## Minimum direct gap, mean nearest-neighbour distance and density of crystals of space group Cm

Below are 9 crystals of space group Cm with their minimum direct gap, mean nearest-neighbour distance and density. All values were calculated with PBEsol using Quantum ESPRESSO. Such calculations cannot confirm that all of these crystals can be made. Some have so far existed only on paper.

```json
[
  {"crystal": "Cd2PbTe2Se", "minimum direct gap (eV)": 0.89, "mean nearest-neighbour distance (Å)": 2.7734, "density (g/cm³)": 6.183},
  {"crystal": "Zr2Hf2SeS7", "minimum direct gap (eV)": 0.25, "mean nearest-neighbour distance (Å)": 2.5473, "density (g/cm³)": 5.106},
  {"crystal": "AlGaIn3As3P2", "minimum direct gap (eV)": 0.38, "mean nearest-neighbour distance (Å)": 2.4669, "density (g/cm³)": 4.889},
  {"crystal": "GaAl3As4", "minimum direct gap (eV)": 1.31, "mean nearest-neighbour distance (Å)": 2.4564, "density (g/cm³)": 4.092},
  {"crystal": "Sc2GaInN4", "minimum direct gap (eV)": 1.49, "mean nearest-neighbour distance (Å)": 2.1798, "density (g/cm³)": 6.180},
  {"crystal": "Y2Sc3AlN6", "minimum direct gap (eV)": 0.41, "mean nearest-neighbour distance (Å)": 2.1742, "density (g/cm³)": 4.953},
  {"crystal": "Al7As2P3N2", "minimum direct gap (eV)": 0.84, "mean nearest-neighbour distance (Å)": 2.1720, "density (g/cm³)": 3.124},
  {"crystal": "Ta3VN4O4", "minimum direct gap (eV)": 1.38, "mean nearest-neighbour distance (Å)": 1.8924, "density (g/cm³)": 7.675},
  {"crystal": "ZrWMoO8", "minimum direct gap (eV)": 2.86, "mean nearest-neighbour distance (Å)": 1.8027, "density (g/cm³)": 4.627}
]
```

In this table the density and the mean nearest-neighbour distance show no clear relation. Ta3VN4O4 has the highest density (7.675 g/cm³), while Al7As2P3N2 has the lowest density (3.124 g/cm³).